# Properties of films with (110) faces: electron affinity, ionisation energy and band gap

Calculated values of electron affinity, ionisation energy and band gap are given below for 10 films with (110) faces. All calculations were performed with PBE+D3 in GPAW 26.7.0. The geometries used here were obtained from an earlier relaxation with PBEsol.

<table>
<tr><th>crystal</th><th>crystal structure</th><th>film</th><th>electron affinity (eV)</th><th>ionisation energy (eV)</th><th>band gap (eV)</th></tr>
<tr><td>LiCl(110)</td><td>rock salt</td><td>5.4 Å</td><td>1.384</td><td>5.9</td><td>4.565</td></tr>
<tr><td>CdTe(110)</td><td>zinc blende</td><td>6.9 Å</td><td>3.673</td><td>5.2</td><td>1.542</td></tr>
<tr><td>ZnCl2(110)</td><td>I-42d</td><td>5.8 Å</td><td>2.973</td><td>7.3</td><td>4.356</td></tr>
<tr><td>HgS(110)</td><td>zinc blende</td><td>18.7 Å</td><td>5.208</td><td>5.5</td><td>0.281</td></tr>
<tr><td>InAs(110)</td><td>zinc blende</td><td>8.6 Å</td><td>4.019</td><td>4.9</td><td>0.873</td></tr>
<tr><td>CdO(110)</td><td>zinc blende</td><td>10.8 Å</td><td>5.265</td><td>5.7</td><td>0.449</td></tr>
<tr><td>AlAs(110)</td><td>zinc blende</td><td>14.1 Å</td><td>4.511</td><td>5.3</td><td>0.809</td></tr>
<tr><td>SnC(110)</td><td>zinc blende</td><td>3.6 Å, H-capped</td><td>2.030</td><td>5.0</td><td>2.958</td></tr>
<tr><td>Cd2SeS(110)</td><td>P4/mmm</td><td>5.5 Å</td><td>4.565</td><td>5.3</td><td>0.777</td></tr>
<tr><td>MgO(110)</td><td>rock salt</td><td>17.9 Å</td><td>2.424</td><td>4.6</td><td>2.204</td></tr>
</table>

The electron affinity and the ionisation energy do not appear to be related in any clear way here. The ionisation energy is highest for ZnCl2(110) and lowest for MgO(110), with values of 7.3 eV and 4.6 eV respectively.